## Crystals of space group P-3m1 that contain sulfur: volume per atom and maximum atomic spin moment

For 10 crystals of space group P-3m1 that contain sulfur, the volume per atom and maximum atomic spin moment were calculated with PBE using GPAW, and the results are collected in the table below. The mean atomic mass is determined by the formula and does not depend on the calculations.

```
crystal,mean atomic mass (u),volume per atom (Å³),max. spin moment of an atom (μB)
Sr2ZrVS6,51.0,23.0,0.6
CrFeS2,43.0,14.8,2.9
TiFeS2,42.0,14.5,2.5
Ba2ZrVS6,60.9,24.1,0.5
VCuS2,44.7,15.3,1.8
ZrVPb2S6,74.9,24.6,0.6
Ti3CrFe4S8,42.2,14.5,2.7
LiVS2,30.5,15.9,1.8
Ca2ZrVS6,41.5,22.7,0.6
CrAuS2,78.3,17.4,2.7
```

The series Ca2ZrVS6 22.7 Å³, Sr2ZrVS6 23.0 Å³, Ba2ZrVS6 24.1 Å³ differs in one element only, taken successively down its group. Along it, the volume per atom rises each time. There is a general tendency for the maximum atomic spin moment to fall as the volume per atom rises: a larger volume per atom mostly goes with a smaller maximum atomic spin moment. The trend does not hold everywhere. Compare CrAuS2 and VCuS2, with a volume per atom of 17.4 Å³ and 15.3 Å³ respectively. Although CrAuS2 has the larger volume per atom, its maximum atomic spin moment of 2.7 μB is larger than the 1.8 μB found for VCuS2. The mean volume per atom is 23.6 Å³ among the 4 crystals that contain zirconium and 15.4 Å³ among the remainder.

Bear in mind that these calculations say nothing about whether every crystal here can be synthesised. Some are known only as computed structures.